The table below lists the formation energy, mean nearest-neighbour distance and density of 14 crystals of three elements, all of which were calculated with r2SCAN+SOC in the unnamed code.

| crystal | structure | formation energy (eV/atom) | mean nearest-neighbour distance (Å) | density (g/cm³) |
|---|---|---|---|---|
| Cu3Au2Sn | C2 | 0.008 | 2.654 | 12.8 |
| CuAuSn2 | P-3m1 | -0.086 | 2.680 | 10.1 |
| In7Au4Pd | P-43m | -0.282 | 2.804 | 10.4 |
| AgPd2Sn | P4/mmm | -0.310 | 2.802 | 10.8 |
| PdIrGe2 | P2_1/c | -0.404 | 2.467 | 11.7 |
| TiNbAl4 | Amm2 | -0.446 | 2.713 | 4.3 |
| Ti3Ru2W | P4/mmm | -0.537 | 2.674 | 9.8 |
| BaCaPb4 | Pnma | -0.550 | 3.218 | 8.2 |
| Sc2GaC | P6_3/mmc | -0.673 | 2.474 | 4.1 |
| ZnCdSe2 | Cm | -0.783 | 2.507 | 5.4 |
| Si5SnN8 | Pm | -0.935 | 1.748 | 3.9 |
| Zr3TaC4 | Cmmm | -1.018 | 2.294 | 8.4 |
| TaNbP2 | Cm | -1.064 | 2.531 | 8.8 |
| LiGaS2 | I-42d | -1.214 | 2.319 | 2.9 |

There is a general tendency for the density to be higher where the formation energy is higher, even if not every crystal follows it. This tendency does not hold everywhere. TiNbAl4 has a higher formation energy than TaNbP2 (-0.446 eV/atom against -1.064 eV/atom), yet its density of 4.3 g/cm³ is lower than the 8.8 g/cm³ of TaNbP2. With a formation energy of -0.086 eV/atom against -0.404 eV/atom for PdIrGe2, CuAuSn2 too has the higher formation energy of its pair, and yet its density, at 10.1 g/cm³, is lower than the 11.7 g/cm³ found for PdIrGe2. On average, the density is 11.1 g/cm³ among the 3 crystals that contain gold, compared with 7.1 g/cm³ among the rest of the table. Among these crystals, Cu3Au2Sn has the highest density, at 12.8 g/cm³, while LiGaS2 has the lowest, at 2.9 g/cm³.